The following table contains bulk modulus, lattice parameter a, Poisson's ratio and transverse speed of sound for 13 crystals with the spinel structure that contain oxygen. The values were calculated with VASP at the PBE level.

| crystal | bulk modulus (GPa) | a (Å) | Poisson's ratio | transverse speed of sound (km/s) |
|---|---|---|---|---|
| Cd2SnO4 | 125 | 9.33 | 0.370 | 2.31 |
| Mg2PbO4 | 125 | 8.84 | 0.318 | 2.90 |
| In2CdO4 | 126 | 9.33 | 0.343 | 2.58 |
| MgIn2O4 | 131 | 9.05 | 0.305 | 3.20 |
| ZnIn2O4 | 135 | 9.05 | 0.312 | 3.01 |
| Mg2ZrO4 | 142 | 8.70 | 0.309 | 3.89 |
| Zn2SnO4 | 150 | 8.77 | 0.358 | 2.75 |
| Ga2CdO4 | 154 | 8.75 | 0.343 | 2.94 |
| MgGa2O4 | 163 | 8.46 | 0.298 | 3.89 |
| ZnGa2O4 | 168 | 8.46 | 0.301 | 3.62 |
| CdAl2O4 | 174 | 8.48 | 0.327 | 3.68 |
| Al2CuO4 | 184 | 8.17 | 0.394 | 3.09 |
| ZnAl2O4 | 189 | 8.18 | 0.276 | 4.73 |

Crystals with a higher transverse speed of sound tend to have a lower Poisson's ratio. Against this trend, the Poisson's ratio of Al2CuO4 (0.394) is higher than that of In2CdO4 (0.343), even though the transverse speed of sound of Al2CuO4 (3.09 km/s) is higher than that of In2CdO4 (2.58 km/s).

The tendency is likewise not followed by Mg2ZrO4 and ZnGa2O4. The higher transverse speed of sound is found for Mg2ZrO4 (3.89 km/s, compared with 3.62 km/s for ZnGa2O4), while the Poisson's ratio of Mg2ZrO4, 0.309, is higher than that of ZnGa2O4, 0.301. A steady rise of the Poisson's ratio is observed down the group in the series ZnAl2O4 0.276, ZnGa2O4 0.301, ZnIn2O4 0.312, in which only one element is changed.